The following data cover 9 films with (001) faces. Their electron affinity, ionisation energy and band gap were calculated with PBE, using GPAW 26.7.0. The structures used had previously been relaxed with PBEsol.

```
crystal        crystal structure                     film  electron affinity (eV)  ionisation energy (eV)  band gap (eV)
TiO2(001)                 P2_1/c                    4.9 Å                     4.7                     7.5          2.758
AlGaInN3(001)               P2_1                    9.8 Å                     4.4                     6.1          1.689
InS(001)                    Pnnm                    7.9 Å                     4.2                     5.5          1.309
Si(001)                     C2/m         20.4 Å, H-capped                     3.9                     4.6          0.656
Hg2P3Cl(001)                C2/c                    3.7 Å                     3.2                     5.2          1.996
Sc2InN3(001)                   –  10 Å, Sc at the surface                     3.0                     3.7          0.682
AgAsO2(001)                   C2                   18.9 Å                     2.8                     5.1          2.275
Li4NF(001)                I4_1/a                    7.4 Å                     1.5                     2.4          0.902
Li2CO3(001)                 C2/c                    5.6 Å                     1.0                     6.0          4.978
```

Of the crystals listed, TiO2(001) has the highest ionisation energy (7.5 eV) and Li4NF(001) the lowest ionisation energy (2.4 eV). Crystals with a larger band gap tend to have a higher ionisation energy as well. Compare AgAsO2(001) with AlGaInN3(001): the band gap is 2.275 eV for AgAsO2(001) and 1.689 eV for AlGaInN3(001), so larger for AgAsO2(001), whereas the ionisation energy of AgAsO2(001), 5.1 eV, is lower than that of AlGaInN3(001), 6.1 eV. For the 3 crystals that contain oxygen, the ionisation energy averages 6.2 eV. The remaining entries average 4.6 eV.